Using UPET 0.3.1, we computed the formation energy, mean nearest-neighbour distance and density of 16 crystals of space group Amm2 at the PET-OMAD-S level. The results are listed in the table. The mean atomic mass is included for reference and is fixed by the formula, independent of the calculations.

```
crystal      formation energy (eV/atom)  mean nearest-neighbour distance (Å)  mean atomic mass (u)  density (g/cm³)
Ti4TaNbRu6                      -0.5869                                2.658                 89.31           10.152
Sr2Zn5Pt5                       -0.6167                                2.645                123.13           11.454
Al4Sb3P                         -0.1813                                2.525                 63.02            3.919
In2Cu3Sb                         0.1426                                2.644                 90.34            8.294
Ti2Ru3MoSi3                     -0.7249                                2.468                 64.35            7.673
InAgSn                          -0.0063                                2.976                113.80            8.415
HfTi3CN                         -1.0741                                2.107                 58.02            7.301
Cu3Au3Sn2                       -0.0252                                2.645                127.37           12.772
Si15Sn                           0.0343                                2.364                 33.75            2.699
TaNb4VN6                        -1.3050                                2.150                 57.30            9.399
TiW2CN2                         -0.6130                                2.149                 75.93           12.584
Al4GaIn3As8                     -0.3164                                2.492                 70.09            4.705
Al2In2SbAs3                     -0.2281                                2.543                 78.77            4.856
Pb5TeSe2S2                      -0.4761                                2.952                138.57            8.063
YGa2In3N6                       -0.2218                                2.136                 54.74            7.587
Ga4P3N                          -0.2970                                2.162                 48.23            4.527
```

Of all entries, the density is highest for Cu3Au3Sn2, at 12.772 g/cm³, and lowest for Si15Sn, at 2.699 g/cm³. In general, the mean atomic mass increases with the density, so that a higher density mostly goes along with a higher mean atomic mass.

Comparing TaNb4VN6 and Al2In2SbAs3 shows a deviation from this behaviour, since TaNb4VN6 combines a higher density (9.399 g/cm³ against 4.856 g/cm³) with a mean atomic mass that is lower (57.30 u against 78.77 u). The comparison between Al2In2SbAs3 and TaNb4VN6 is settled by the space each atom occupies. With a volume per atom of 26.9 Å³ against 10.1 Å³, the atoms of Al2In2SbAs3 are spread more widely, so that Al2In2SbAs3 is the less dense crystal even though its atoms are heavier, since density is mean atomic mass over volume per atom. A comparison of Cu3Au3Sn2 and TiW2CN2 reveals a clear difference in mean atomic mass (127.37 u and 75.93 u) despite nearly equal values of the density (12.772 g/cm³ and 12.584 g/cm³). The mean density is 4.493 g/cm³ among the 3 crystals that contain aluminium and 8.532 g/cm³ among the remaining ones.

The calculations leave open whether all of the crystals considered can be made, as some of them exist only on paper.